We used VASP with PBEsol to calculate the effective electron mass and Debye temperature of 16 crystals that contain phosphorus, and the table summarizes what came out. Unlike the other columns, the mean atomic mass comes straight from the chemical formula and was not calculated.

```
crystal      structure  electron mass (mₑ)  elastic Debye temperature (K)  mean atomic mass (u)
CsK2P          Heusler                0.17                         175.54                  60.5
In2PBr          Pmn2_1                0.36                         180.96                  85.1
K4AgAuP2          C2/m                0.29                         196.05                  65.4
Na2Mg2SbP         P4mm                0.20                         299.98                  41.2
Al2In3As3P2         Cm                0.06                         308.00                  68.5
Ga3SbAsP            Cm                0.04                         325.82                  72.8
AlGaIn3P5          R3m                0.10                         343.71                  59.6
Al6SbAs4P           Cm                0.16                         369.38                  51.2
Ga2CuPS2         I-4m2                0.12                         383.48                  49.7
Al6SbAs3P2        P31m                0.30                         386.76                  47.5
Al3GaAs3P          R3m                0.33                         391.55                  50.8
Al2InP3           P3m1                0.34                         414.53                  43.6
HfPN3             Amm2                0.52                         460.81                  50.3
B4As3P           P-43m                0.30                         741.33                  37.4
B2AsP            P-4m2                0.33                         821.11                  31.9
B2PN            Pmc2_1                0.37                        1311.48                  16.7
```

As a rule, though not in every case, the crystals with a higher mean atomic mass are those with a lower Debye temperature. Al3GaAs3P and Na2Mg2SbP run against this tendency. Although the mean atomic mass of Al3GaAs3P is higher, 50.8 u as against 41.2 u, its Debye temperature (391.55 K) is higher than that of Na2Mg2SbP (299.98 K). The Debye temperature is highest for B2PN (1311.48 K) and lowest for CsK2P (175.54 K).